## Computed change in volume per atom, maximum gap near the Fermi level and distance to the site's neighbours for a set of aluminium-doped crystals

This entry collects change in volume per atom, maximum gap near the Fermi level and distance to the site's neighbours for 12 aluminium-doped crystals. The values come from PBE calculations carried out in the unnamed code.

```
crystal    crystal structure                      defect  change in volume (%)  max. gap near the Fermi level (eV)  mean distance to neighbours (Å)
ZnF2                  rutile  Al-doped, cell of 48 atoms                  0.30                                 3.4                             1.85
Si5GeN8                  I-4  Al-doped, cell of 56 atoms                  0.75                                 3.3                             1.89
Si3SnO8                 Immm  Al-doped, cell of 48 atoms                  1.20                                 3.3                             1.92
Ga2HgS4                  I-4  Al-doped, cell of 35 atoms                 -0.30                                 1.6                             2.31
InGaZnO4                 R3m  Al-doped, cell of 49 atoms                  0.04                                 1.2                             1.83
MgZn5O6                   Cm  Al-doped, cell of 36 atoms                 -0.08                                 1.1                             1.81
ZnTe             zinc blende  Al-doped, cell of 32 atoms                  1.43                                 1.0                             2.70
Cd4SeS3                 Pmm2  Al-doped, cell of 32 atoms                 -0.52                                 0.8                             2.32
Pb4TeSeS2               P2/m  Al-doped, cell of 32 atoms                 -0.09                                 0.7                             2.84
ZnCdSeS                 P3m1  Al-doped, cell of 36 atoms                  1.24                                 0.6                             2.39
SiGe                    P3m1  Al-doped, cell of 24 atoms                  0.94                                 0.4                             2.46
Si7Ge8Sn                  Cm  Al-doped, cell of 32 atoms                  0.59                                 0.3                             2.48
```

Crystals with a larger maximum gap near the Fermi level generally have a smaller distance to the site's neighbours, though not without exception. The tendency does not hold for Al-doped Si3SnO8 and Al-doped MgZn5O6. Although Al-doped Si3SnO8 has a larger maximum gap near the Fermi level (3.3 eV, against 1.1 eV for Al-doped MgZn5O6), its distance to the site's neighbours of 1.92 Å is larger than the 1.81 Å of Al-doped MgZn5O6. The maximum gap near the Fermi level ranges from 0.3 eV for Al-doped Si7Ge8Sn to 3.4 eV for Al-doped ZnF2. Among the 3 crystals that contain selenium, the maximum gap near the Fermi level averages 0.7 eV. Among the remaining crystals it averages 1.7 eV.